Summary of bulk modulus, transverse speed of sound and elastic constant C13 for crystals of space group P4/mbm

The following table summarises bulk modulus, transverse speed of sound and elastic constant C13 for 16 crystals of space group P4/mbm. The values were computed in UPET 0.3.1 at the PET-OMat-S level.

| crystal | bulk modulus (GPa) | transverse speed of sound (km/s) | C13 (GPa) |
|---|---|---|---|
| Ta2NbB2 | 251.92 | 3.6 | 155 |
| TiTa2Si2 | 187.00 | 3.4 | 128 |
| Ti2CrB2 | 215.29 | 5.6 | 115 |
| Ti2RuSi2 | 167.81 | 4.1 | 110 |
| Hf2TaSi2 | 166.07 | 3.0 | 107 |
| Ti2PdSi2 | 151.61 | 4.0 | 103 |
| Hf3Ga2 | 122.33 | 2.4 | 101 |
| Ti2IrSi2 | 177.06 | 3.7 | 99 |
| Lu2Pd2Si | 97.39 | 1.8 | 80 |
| Sc2Pd2Pb | 92.61 | 2.1 | 60 |
| Y2TiGe2 | 84.98 | 3.1 | 59 |
| Lu2AgGe2 | 82.92 | 2.4 | 48 |
| Ge2Sn3 | 49.10 | 1.3 | 45 |
| Ga3Ge2 | 51.31 | 1.7 | 39 |
| Li2Sc2Sn | 46.48 | 2.1 | 34 |
| ReMoO6 | 160.68 | 4.5 | 25 |

Values of the elastic constant C13 range from 25 GPa for ReMoO6 to 155 GPa for Ta2NbB2. The bulk modulus and the elastic constant C13 tend to rise together, with a higher bulk modulus usually accompanied by a higher elastic constant C13.

An exception is seen for ReMoO6 and Y2TiGe2: ReMoO6 has the higher bulk modulus of the two (160.68 GPa against 84.98 GPa), yet its elastic constant C13 is lower (25 GPa against 59 GPa). If the table is divided, the 3 crystals that contain tantalum give a mean elastic constant C13 of 130 GPa, and the others give 71 GPa.